We worked through 9 crystals that contain selenium in SIESTA, computing the band gap, transverse speed of sound and Poisson's ratio of each with vdW-DF-C09, and the results went into the table below.

```
crystal               band gap (eV)  transverse speed of sound (km/s)  Poisson's ratio
Li2Se (antifluorite)           3.21                               3.0            0.171
Ge3Te2Se (P3m1)                0.64                               2.4            0.232
AlGaSe5 (I-4)                  1.55                               2.2            0.188
Zn2TeSe (P3m1)                 0.71                               2.0            0.341
AlPSe4 (I-4)                   0.94                               2.0            0.263
K2Se (antifluorite)            2.21                               1.9            0.311
PdSe2 (Pa-3)                   0.00                               1.8            0.375
Cs2HgSe (Heusler)              1.84                               1.3            0.310
CsKCdSe2 (P-4m2)               0.79                               1.3            0.383
```

Crystals whose Poisson's ratio was higher usually had a transverse speed of sound that was lower, with some exceptions. One exception was Zn2TeSe against Cs2HgSe. Zn2TeSe had the higher Poisson's ratio (0.341 against 0.310), yet its transverse speed of sound was higher, 2.0 km/s against 1.3 km/s.